The table below lists the mean nearest-neighbour distance and density of states near the Fermi level of 15 crystals that contain germanium, as they were calculated with PBE in Quantum ESPRESSO. No calculation was needed for the mean atomic mass, which was obtained from the formula of each crystal.

```
crystal                mean atomic mass (u)  mean nearest-neighbour distance (Å)  DOS within 0.2 eV of the Fermi level (states/eV per atom)
ScTlGe (half-Heusler)                   107                               2.9480                                                        0.9
Hf2SiGe (Pmmm)                          114                               2.7302                                                        0.4
Si4GeSnC4 (Imm2)                         35                               1.9907                                                        0.1
W3SiGe5 (Fmm2)                          105                               2.6689                                                        0.3
Co7SiGe (P3m1)                           57                               2.3702                                                        1.2
Ti3Co3Si2Ge (P-62m)                      50                               2.4178                                                        0.8
ZrSiGe (Fdd2)                            64                               2.7055                                                        0.3
Ti2TaCo3Ge3 (Amm2)                       75                               2.4654                                                        0.8
GeSn3C2 (Imm2)                           75                               2.2275                                                        0.3
PtGe2 (Pnnm)                            113                               2.5331                                                        0.4
MoSiGe (I4mm)                            66                               2.6352                                                        0.1
SrAl2Ge2 (P-3m1)                         57                               2.7025                                                        0.1
RuGe (NiAs type)                         87                               2.5061                                                        0.6
Si2GeC (Pmn2_1)                          35                               2.0255                                                        0.1
Hf4Si3Ge (P2/m)                         109                               2.7149                                                        0.5
```

The values of the mean nearest-neighbour distance spanned the range between Si4GeSnC4, with 1.9907 Å, and ScTlGe, with 2.9480 Å. Crystals with a larger mean nearest-neighbour distance tended to have a higher mean atomic mass as well. This did not hold for ZrSiGe and PtGe2. The mean nearest-neighbour distance of ZrSiGe was larger (2.7055 Å against 2.5331 Å), while its mean atomic mass was lower (64 u against 113 u). Similarly, SrAl2Ge2 showed a larger mean nearest-neighbour distance than Ti2TaCo3Ge3 (2.7025 Å and 2.4654 Å, respectively) and nevertheless a mean atomic mass that was lower (57 u and 75 u).